### Computed band gaps of crystals of three elements

We calculated the band gaps of 15 crystals of three elements. The method was LDA, and the program was VASP. The results are in the table. The geometries came from an earlier relaxation with rVV10. Unlike the other columns, the mean atomic mass was not computed. It was derived from the formula.

| crystal | structure | band gap (eV) | mean atomic mass (u) |
|---|---|---|---|
| MnPbCl6 | Pmma | 0.000 | 59.4 |
| Cd3NiO4 | I4mm | 0.000 | 57.5 |
| CrPtS4 | P2/m | 0.000 | 62.6 |
| V3Se2S4 | P-3m1 | 0.000 | 48.8 |
| ZrWS4 | P2/m | 0.000 | 67.2 |
| VSnS4 | P2/m | 0.000 | 49.6 |
| Zr3Se2S4 | P-3m1 | 0.437 | 62.2 |
| W2TeSe3 | P-3m1 | 0.660 | 122.0 |
| Zn2HgS3 | P1 | 0.670 | 71.3 |
| Sc2CCl2 | P-3m1 | 0.721 | 34.6 |
| Pb2SO | Pmc2_1 | 0.724 | 115.6 |
| Sc2TeSe2 | R-3m | 0.888 | 75.1 |
| Bi4Se3S3 | Pm | 1.011 | 116.9 |
| MgGeO2 | P4/nmm | 1.357 | 32.2 |
| H9C11O | P-1 | 1.891 | 7.5 |

The band gap was almost equal for W2TeSe3 (0.660 eV) and Zn2HgS3 (0.670 eV). The mean atomic mass was not: 122.0 u and 71.3 u. We looked for a link between band gap and mean atomic mass. The table showed none that was clear. The 4 crystals that contain oxygen had a mean band gap of 0.993 eV. The others averaged 0.399 eV.